I calculated the mean nearest-neighbour distance and density of 16 crystals of three elements with SevenNet-0 in SevenNet 0.13.0, and the table below lists the results. Mean atomic masses follow from the formulas and are given here only for comparison.

```
crystal   structure  mean atomic mass (u)  mean nearest-neighbour distance (Å)  density (g/cm³)
InAu2Sb       P-6m2                 157.6                               2.8880           11.007
LiGa2Ir     Heusler                  84.7                               2.6427            9.893
SiGeSn2       P-4m2                  84.5                               2.6364            4.888
ZrHfS4        P-4m2                  66.3                               2.5724            5.346
Mn2FeNi9     P4/mmm                  57.8                               2.5021            8.574
Ca2HN         P-3m1                  23.8                               2.4883            2.379
Ni2PBr        P-6m2                  57.1                               2.3965            6.171
Na3Ag2F5       Immm                  38.0                               2.3701            4.391
Sn2Sb2O7      Fd-3m                  53.9                               2.1452            6.570
HfTi4N4        I4/m                  47.3                               2.0809            7.100
SrTiO3         P4mm                  36.7                               2.0777            4.931
Hf3TiO8        Pmm2                  59.3                               1.9964            8.865
Li8VO6          R-3                  13.5                               1.9435            2.648
V2Cd2O7        C2/m                  39.9                               1.8368            4.450
SiPbO4       C222_1                  49.9                               1.7874            4.453
HfSi2O6          C2                  36.7                               1.6661            3.644
```

InAu2Sb has the largest mean nearest-neighbour distance in the table, 2.8880 Å, and HfSi2O6 the smallest, 1.6661 Å. On the whole, the mean atomic mass is higher where the mean nearest-neighbour distance is larger. An exception I find is Ca2HN, whose mean nearest-neighbour distance (2.4883 Å) is larger than that of Hf3TiO8 (1.9964 Å) while its mean atomic mass (23.8 u) is lower than that of Hf3TiO8 (59.3 u).